Calculations with MACE-MPA-0+D3(BJ) in MACE supply the density and mean nearest-neighbour distance of 8 crystals of space group Ima2, and these values make up the table below. The column of mean atomic masses is derived from the formulas and not from the calculations.

```
crystal    mean atomic mass (u)  density (g/cm³)  mean nearest-neighbour distance (Å)
GaIn3AsP3                 72.75             4.82                                2.470
SiSeS                     46.37             2.90                                2.196
Ca2In2O5                  43.31             5.01                                2.133
GeO2                      34.88             3.01                                1.757
HfSiO4                    45.10             2.96                                1.732
SiGeO4                    27.45             2.20                                1.657
SiO2                      20.03             1.86                                1.620
CO2                       14.67             2.58                                1.398
```

On the whole, crystals with a larger mean nearest-neighbour distance also have a higher mean atomic mass. Consider, as a counterexample, Ca2In2O5 and HfSiO4. The mean nearest-neighbour distance is 2.133 Å for Ca2In2O5 and 1.732 Å for HfSiO4, whereas the mean atomic mass is 43.31 u and 45.10 u, so the mean atomic mass of Ca2In2O5 is lower despite its larger mean nearest-neighbour distance. The series CO2 1.398 Å, SiO2 1.620 Å, GeO2 1.757 Å differs only in one element, taken from successive rows of the same group. Along it, the mean nearest-neighbour distance increases throughout.